## Table of Young's modulus, formation energy, Poisson's ratio and effective electron mass for crystals that contain selenium

All values in the table come from PBEsol calculations in the unnamed code, and they cover the Young's modulus, formation energy, Poisson's ratio and effective electron mass of 11 crystals that contain selenium.

```json
[
  {"crystal": "Mg3Zn2Hg3Se8 (Cmm2)", "Young's modulus (GPa)": 46.33, "formation energy (eV/atom)": -0.69, "Poisson's ratio": 0.3530, "electron mass (mₑ)": 0.072},
  {"crystal": "GaCd2AgSe2S2 (Fmm2)", "Young's modulus (GPa)": 49.09, "formation energy (eV/atom)": -0.53, "Poisson's ratio": 0.3643, "electron mass (mₑ)": 0.083},
  {"crystal": "Ga2Cu2SeS3 (C2)", "Young's modulus (GPa)": 94.79, "formation energy (eV/atom)": -0.58, "Poisson's ratio": 0.3100, "electron mass (mₑ)": 0.102},
  {"crystal": "Mg2Cd2TeSe3 (R3m)", "Young's modulus (GPa)": 39.00, "formation energy (eV/atom)": -0.79, "Poisson's ratio": 0.3588, "electron mass (mₑ)": 0.108},
  {"crystal": "In2Se2S (P1)", "Young's modulus (GPa)": 32.40, "formation energy (eV/atom)": -0.52, "Poisson's ratio": 0.2640, "electron mass (mₑ)": 0.135},
  {"crystal": "KInSe2 (R-3m)", "Young's modulus (GPa)": 53.33, "formation energy (eV/atom)": -0.85, "Poisson's ratio": 0.2752, "electron mass (mₑ)": 0.136},
  {"crystal": "Mg2Cd4SeS5 (P3m1)", "Young's modulus (GPa)": 47.09, "formation energy (eV/atom)": -0.88, "Poisson's ratio": 0.3648, "electron mass (mₑ)": 0.146},
  {"crystal": "Mg2AlCuSe4 (I-42m)", "Young's modulus (GPa)": 52.86, "formation energy (eV/atom)": -0.89, "Poisson's ratio": 0.3484, "electron mass (mₑ)": 0.148},
  {"crystal": "In2SeS2 (Cc)", "Young's modulus (GPa)": 31.77, "formation energy (eV/atom)": -0.54, "Poisson's ratio": 0.2519, "electron mass (mₑ)": 0.165},
  {"crystal": "In4SeS3 (Pm)", "Young's modulus (GPa)": 49.77, "formation energy (eV/atom)": -0.52, "Poisson's ratio": 0.2452, "electron mass (mₑ)": 0.218},
  {"crystal": "K2SeS2 (Cmc2_1)", "Young's modulus (GPa)": 31.58, "formation energy (eV/atom)": -0.83, "Poisson's ratio": 0.2386, "electron mass (mₑ)": 0.595}
]
```

Looking at Poisson's ratio, Mg2Cd4SeS5 comes out highest at 0.3648 and K2SeS2 lowest at 0.2386. Broadly speaking, a crystal with a higher Poisson's ratio has a smaller effective electron mass, but the pattern is not strict.

Against this, Mg2Cd4SeS5 has a higher Poisson's ratio than Ga2Cu2SeS3 (0.3648 against 0.3100), while its effective electron mass is larger: 0.146 mₑ against 0.102 mₑ. The same goes for Mg2AlCuSe4 compared with In2Se2S. Its Poisson's ratio is higher, 0.3484 versus 0.2640, but its effective electron mass, at 0.148 mₑ, is larger than the 0.135 mₑ of In2Se2S. A mean Poisson's ratio of 0.3563 holds for the 4 crystals that contain magnesium, compared with 0.2785 for the others.